Calculated density of states near the Fermi level, degree of spin polarisation near the Fermi level and net spin moment per atom for crystals of space group R-3m that contain tellurium

We calculated the density of states near the Fermi level, degree of spin polarisation near the Fermi level and net spin moment per atom of 13 crystals of space group R-3m that contain tellurium with PBEsol, using VASP 6.6.1, and collected the results in the table below.

```
crystal    DOS within 0.2 eV of the Fermi level (states/eV per atom)  degree of spin polarisation (%)  net moment per atom (μB)
RbSmTe2                                                         2.25                               97                      1.25
TbLuTe2                                                         2.16                               79                      1.39
CsNdTe2                                                         1.69                              100                      0.75
KNdTe2                                                          1.68                              100                      0.75
RbNdTe2                                                         1.68                              100                      0.75
DyScTe2                                                         1.62                               67                      1.08
Co3Ge2Te2                                                       1.02                               24                      0.07
LiVTe2                                                          0.97                               96                      0.51
In2Co3Te2                                                       0.96                               45                      0.29
VAgTe2                                                          0.89                               90                      0.52
Fe2TeO                                                          0.78                               51                      1.53
ZnCrTe2                                                         0.45                                8                      0.84
Mn2Cd3Te5                                                       0.42                                8                      0.90
```

The extremes of the density of states near the Fermi level were 2.25 states/eV per atom for RbSmTe2 and 0.42 states/eV per atom for Mn2Cd3Te5. Across the table, the degree of spin polarisation near the Fermi level and the density of states near the Fermi level mostly increased together. One deviation concerned VAgTe2 and Co3Ge2Te2. Although VAgTe2 had the higher degree of spin polarisation near the Fermi level, with 90 % against 24 %, its density of states near the Fermi level (0.89 states/eV per atom) was lower than that of Co3Ge2Te2 (1.02 states/eV per atom). KNdTe2 and TbLuTe2 formed a further exception: the degree of spin polarisation near the Fermi level of KNdTe2 was higher (100 % against 79 %), whereas its density of states near the Fermi level was lower (1.68 states/eV per atom against 2.16 states/eV per atom).